Calculations with FLEUR MaX-R8.1 at the PBEsol level yielded the Fermi velocity and density of states near the Fermi level reported below for 9 crystals of three elements. Structural relaxation preceded these calculations and was done with LDA. The mean atomic mass is not a calculated result but follows directly from the chemical formula.

```
crystal     structure  mean atomic mass (u)  mean Fermi velocity (×10⁵ m/s)  DOS within 0.2 eV of the Fermi level (states/eV per atom)
TaNbN2          P-6m2                  75.5                           4.727                                                        0.2
AgAuSn2         P-3m1                 135.6                          10.913                                                        0.3
ZrTaN2          P-6m2                  75.0                           4.631                                                        0.4
TiTaN2         P4/mmm                  64.2                           9.005                                                        0.4
ZrTiGe2          Amm2                  71.1                           3.634                                                        0.4
HfTiGe2          Amm2                  92.9                           3.978                                                        0.4
Ru2AsTe          Pmm2                 101.2                           3.709                                                        0.5
NiMoSi   half-Heusler                  60.9                           2.114                                                        1.2
DyNiSb   half-Heusler                 114.3                           0.236                                                        4.9
```

Among the crystals in the table, DyNiSb has the highest density of states near the Fermi level (4.9 states/eV per atom), whereas TaNbN2 has the lowest (0.2 states/eV per atom). The Fermi velocity tends to decrease as the density of states near the Fermi level increases, so that crystals whose density of states near the Fermi level is higher mostly show a lower Fermi velocity. This trend does not hold for every pair, however. Of AgAuSn2 and TaNbN2, AgAuSn2 has the higher density of states near the Fermi level (0.3 states/eV per atom against 0.2 states/eV per atom), yet its Fermi velocity (10.913 ×10⁵ m/s) is higher than that of TaNbN2 (4.727 ×10⁵ m/s).